### Crystals of space group P6_3mc: minimum optical phonon frequency and elastic constant C11

For 13 crystals of space group P6_3mc, the minimum optical phonon frequency and elastic constant C11 were calculated with SevenNet-l3i5. The calculations were run in SevenNet, and the results are collected in the table.

| crystal | min. optical phonon at Γ (cm⁻¹) | C11 (GPa) |
|---|---|---|
| NbGaC2 | 95.7 | 329.65 |
| VSiC2 | 92.3 | 354.67 |
| Mg2Ge3O8 | 83.5 | 301.90 |
| SiSnC2 | 78.9 | 278.62 |
| TaGaC2 | 69.8 | 358.09 |
| ZnO | 65.7 | 190.90 |
| Mg2Hf3O8 | 58.3 | 294.55 |
| MoSiC2 | 52.9 | 401.90 |
| LaAuPb | 48.3 | 95.57 |
| Zn3Te2Se | 25.4 | 74.03 |
| MgCd4O5 | 20.2 | 126.20 |
| Hg2SeS | 19.0 | 62.97 |
| TiSiO4 | 16.2 | 140.46 |

A tendency can be seen for the minimum optical phonon frequency to be higher in crystals whose elastic constant C11 is higher. An exception is found for MoSiC2 and Mg2Ge3O8: the elastic constant C11 of MoSiC2 is higher (401.90 GPa against 301.90 GPa), yet its minimum optical phonon frequency is lower (52.9 cm⁻¹ against 83.5 cm⁻¹). A further exception is seen for TiSiO4 and Zn3Te2Se, where TiSiO4 has the higher elastic constant C11 (140.46 GPa vs. 74.03 GPa) while its minimum optical phonon frequency, 16.2 cm⁻¹, is lower than that of Zn3Te2Se, 25.4 cm⁻¹. The mean elastic constant C11 is 344.59 GPa for the 5 crystals that contain carbon and 160.82 GPa for all others. The elastic constant C11 of MoSiC2, 401.90 GPa, is the highest value in the table. At the other end, 62.97 GPa is obtained for Hg2SeS.